For 16 films that contain gold I calculated the work function and mean nearest-neighbour distance with PBE, running the calculations in GPAW 26.7.0. The table lists the results.

| crystal | crystal structure | film | work function (eV) | mean nearest-neighbour distance (Å) |
|---|---|---|---|---|
| Au3Pt2(001) | – | 10 Å, Pt at the surface | 5.79 | 2.867 |
| AuPd2(111) | – | 7 Å, Pd at the surface | 5.22 | 2.853 |
| AgAu2Pt3(110) | – | 12 Å, Ag at the surface | 5.02 | 2.805 |
| Ta2Au(001) | – | 10 Å, Au at the surface | 4.96 | 2.848 |
| Al3Cu5Au2(110) | – | 10 Å, Au at the surface | 4.89 | 2.572 |
| AuMo6(111) | – | 13 Å, Au at the surface | 4.71 | 2.671 |
| AgAu(110) | P4/mmm | 6.2 Å | 4.64 | 2.903 |
| Cu2Au2SnSb(001) | – | 13 Å, Sb at the surface | 4.62 | 2.747 |
| Nb9Au2(111) | – | 10 Å, Au at the surface | 4.58 | 2.732 |
| CuAuSn2(001) | Pnnm | 8.8 Å | 4.42 | 2.712 |
| ScAuSn(110) | half-Heusler | 6.9 Å | 4.34 | 2.799 |
| Au3Sn8Sb4(001) | – | 10 Å, Sb at the surface | 4.22 | 2.836 |
| ScAuGe(110) | half-Heusler | 8.9 Å | 4.04 | 2.684 |
| Fe2CuAuBi2(001) | P-4m2 | 22.7 Å | 3.88 | 2.719 |
| In2Au(001) | – | 12 Å, Au at the surface | 3.80 | 2.744 |
| KNaAu2(110) | P4/mmm | 8.0 Å | 3.21 | 3.123 |

The mean nearest-neighbour distance and the work function do not follow each other in any clear way here. The mean nearest-neighbour distance ranges from 2.572 Å for Al3Cu5Au2(110) up to 3.123 Å for KNaAu2(110).